### Computed electron affinity, band gap and ionisation energy of sheets that contain bismuth

This memo reports electron affinity, band gap and ionisation energy for 7 sheets that contain bismuth. All values come from optB88-vdW calculations in VASP. A prior PBE+D3(BJ) relaxation fixes the structures used here.

<table>
<tr><th>crystal</th><th>form</th><th>electron affinity (eV)</th><th>band gap (eV)</th><th>ionisation energy (eV)</th></tr>
<tr><td>Bi2S2O</td><td>single layer</td><td>4.29</td><td>0.983</td><td>5.3</td></tr>
<tr><td>BiSbTe3</td><td>single layer</td><td>4.47</td><td>0.875</td><td>5.3</td></tr>
<tr><td>Bi2Te3</td><td>2 layers</td><td>4.67</td><td>0.559</td><td>5.2</td></tr>
<tr><td>BiIO</td><td>2 layers</td><td>4.94</td><td>1.544</td><td>6.5</td></tr>
<tr><td>Ta2GaBiSe8</td><td>2 layers</td><td>5.07</td><td>0.588</td><td>5.7</td></tr>
<tr><td>Bi2Se3</td><td>2 layers</td><td>5.31</td><td>0.498</td><td>5.8</td></tr>
<tr><td>InBiSe3</td><td>2 layers</td><td>5.40</td><td>0.513</td><td>5.9</td></tr>
</table>

At 6.5 eV, the ionisation energy of BiIO is the highest in the set. Bi2Te3 has the lowest, 5.2 eV. Crystals with a higher ionisation energy mostly have a larger electron affinity as well. BiIO and Bi2Se3 go the other way. BiIO has the higher ionisation energy, 6.5 eV against 5.8 eV, and still its electron affinity is smaller, 4.94 eV against 5.31 eV.